Data for crystals of three elements: Poisson's ratio, Young's modulus, density and mean nearest-neighbour distance

In the table below, 10 crystals of three elements are listed together with their Poisson's ratio, Young's modulus, density and mean nearest-neighbour distance, which were calculated with r2SCAN using VASP 6.6.1.

```
crystal                    Poisson's ratio  Young's modulus (GPa)  density (g/cm³)  mean nearest-neighbour distance (Å)
NaSbO3 (cubic perovskite)           0.2289                  299.2              5.4                                2.112
SrSnO3 (cubic perovskite)           0.2460                  253.8              6.3                                2.200
SrZrO3 (cubic perovskite)           0.2544                  245.8              5.3                                2.247
InBAs2 (P-4m2)                      0.2542                  122.8              5.6                                2.284
MnBeSe2 (P-4m2)                     0.3156                   73.0              4.4                                2.342
Al3GaSb4 (Pm)                       0.2551                   81.3              4.5                                2.667
In2BiP (P-4m2)                      0.3052                   56.6              6.2                                2.686
Hg3PbTe4 (P-43m)                    0.4554                    9.4              7.1                                2.905
K2ReI6 (Fm-3m)                      0.3016                   14.7              4.6                                3.021
RbMgBi (P4/nmm)                     0.2405                   31.5              4.9                                3.258
```

- For most entries, a higher Young's modulus is accompanied by a smaller mean nearest-neighbour distance.
- This does not hold for RbMgBi and Hg3PbTe4. The Young's modulus of RbMgBi is higher (31.5 GPa against 9.4 GPa), but its mean nearest-neighbour distance is larger (3.258 Å against 2.905 Å).
- For the 3 crystals that contain oxygen, the mean Young's modulus is 266.3 GPa. For the remaining crystals it is 55.6 GPa.